Crystals of space group R-3m: density, mean nearest-neighbour distance, maximum zone-centre phonon frequency without LO shift and minimum optical phonon frequency

The table lists density, mean nearest-neighbour distance, maximum zone-centre phonon frequency without LO shift and minimum optical phonon frequency for 10 crystals of space group R-3m. All values were calculated with PET-MAD-S 1.6+D3(BJ) in UPET 0.3.1.

| crystal | density (g/cm³) | mean nearest-neighbour distance (Å) | max. phonon at Γ, no LO shift (cm⁻¹) | min. optical phonon at Γ (cm⁻¹) |
|---|---|---|---|---|
| Si3C3N8 | 4.1 | 1.6218 | 1017.21 | -532.6 |
| ScAlN2 | 4.3 | 2.0969 | 736.08 | 248.6 |
| Li5NCl2 | 1.9 | 2.1653 | 711.69 | 112.4 |
| ScGaN2 | 5.8 | 2.1546 | 682.01 | 149.4 |
| ScInN2 | 6.6 | 2.2604 | 616.49 | 160.4 |
| LiCoO2 | 5.2 | 1.9520 | 606.95 | 246.4 |
| NaScO2 | 3.6 | 2.1900 | 540.35 | 183.1 |
| BaSr3F8 | 4.5 | 2.5006 | 358.21 | 58.2 |
| K4HgAs2 | 3.2 | 2.9712 | 235.80 | 33.9 |
| Sb2TeSe2 | 6.1 | 2.8746 | 206.03 | 59.4 |

The trend is negative. A higher maximum zone-centre phonon frequency without LO shift usually comes with a smaller mean nearest-neighbour distance. Li5NCl2 goes against this trend. Its maximum zone-centre phonon frequency without LO shift is higher than that of LiCoO2, 711.69 cm⁻¹ against 606.95 cm⁻¹. Yet its mean nearest-neighbour distance is larger, 2.1653 Å against 1.9520 Å. Along ScAlN2 736.08 cm⁻¹, ScGaN2 682.01 cm⁻¹, ScInN2 616.49 cm⁻¹, one element moves down a group. The maximum zone-centre phonon frequency without LO shift goes down without a break.

In the table below, a negative frequency denotes an imaginary one. A structure with an imaginary frequency is not stable in this form.